Elastic constant C33 and longitudinal speed of sound of crystals that contain titanium

For 8 crystals that contain titanium, elastic constant C33 and longitudinal speed of sound were computed at the PET-OMat-S level with UPET, as listed below.

| crystal | C33 (GPa) | longitudinal speed of sound (km/s) |
|---|---|---|
| TiCoNi3Si10 (R3m) | 222 | 6.8 |
| Ti4CN3 (P4/mmm) | 516 | 9.7 |
| Ti3MoSi2 (P-3m1) | 365 | 6.6 |
| Zr6TiN7 (R-3m) | 388 | 7.7 |
| Ti3Al2W3 (R32) | 224 | 5.1 |
| HfTiRu3 (P4mm) | 264 | 4.9 |
| Ti4MoAs4C (P3m1) | 269 | 5.8 |
| LaTiBi2O6 (R3) | 91 | 4.0 |

As a rule, the entries with higher elastic constants C33 also show higher longitudinal speeds of sound. The trend breaks for HfTiRu3 and TiCoNi3Si10. Although the elastic constant C33 of HfTiRu3 is higher, at 264 GPa against 222 GPa, its longitudinal speed of sound of 4.9 km/s is lower than the 6.8 km/s of TiCoNi3Si10. The elastic constant C33 ranges from 91 GPa for LaTiBi2O6 to 516 GPa for Ti4CN3.